Work function, mean nearest-neighbour distance and surface energy of films with (10-10) faces

Here we collect 9 films with (10-10) faces together with their work function, mean nearest-neighbour distance and surface energy. Every value was calculated with PBE, using Quantum ESPRESSO.

```
crystal          crystal structure    film  work function (eV)  mean nearest-neighbour distance (Å)  surface energy (J/m²)
Ti2O(10-10)              CdI2 type   7.7 Å               3.604                                2.063                  2.596
HfN(10-10)               NiAs type  10.9 Å               3.849                                2.231                  2.049
Nb2CO(10-10)                  R-3m   5.5 Å               4.538                                2.089                  1.933
CuPt(10-10)                   R-3m   5.5 Å               5.096                                2.591                  1.788
CoCu(10-10)              NiAs type   6.5 Å               4.809                                2.443                  1.749
VP(10-10)                NiAs type  10.9 Å               4.801                                2.360                  1.593
ZnCo(10-10)                 P6/mmm  11.3 Å               4.535                                2.445                  1.292
La3ScIn2(10-10)              P-3m1  19.2 Å               3.231                                3.257                  0.839
Zn(10-10)                      hcp  13.8 Å               4.069                                2.656                  0.595
```

The work function and the surface energy do not appear to be related in any clear way here. The work function ranges from 3.231 eV for La3ScIn2(10-10) up to 5.096 eV for CuPt(10-10).